## Calculated band gap, density and volume per atom for crystals of space group P2_1/m

The table below lists the band gap, density and volume per atom of 10 crystals of space group P2_1/m, calculated with PBE+D3(BJ) in VASP 6.6.1.

| crystal | band gap (eV) | density (g/cm³) | volume per atom (Å³) |
|---|---|---|---|
| BiP2 | 0.000 | 6.99 | 21.454 |
| BiSbSe3 | 0.000 | 6.93 | 27.215 |
| AuSO3 | 0.262 | 6.59 | 13.969 |
| InSbTe2Se | 0.000 | 6.49 | 29.192 |
| CdSnO2 | 0.476 | 6.35 | 17.190 |
| TaVO5 | 1.779 | 6.09 | 12.151 |
| Ga4O3 | 0.000 | 5.83 | 13.294 |
| SbP2 | 0.000 | 5.17 | 19.677 |
| ZnSeCl | 0.000 | 4.57 | 21.769 |
| AsP2 | 0.000 | 4.35 | 17.428 |

The values of density show no clear dependence on volume per atom here. Dividing the mean atomic mass in u by the volume per atom in Å³ and multiplying by 1.6605 gives the density in g/cm³. CdSnO2 and AsP2 have almost the same volume per atom (17.190 Å³ and 17.428 Å³), but clearly differ in density (6.35 g/cm³ and 4.35 g/cm³).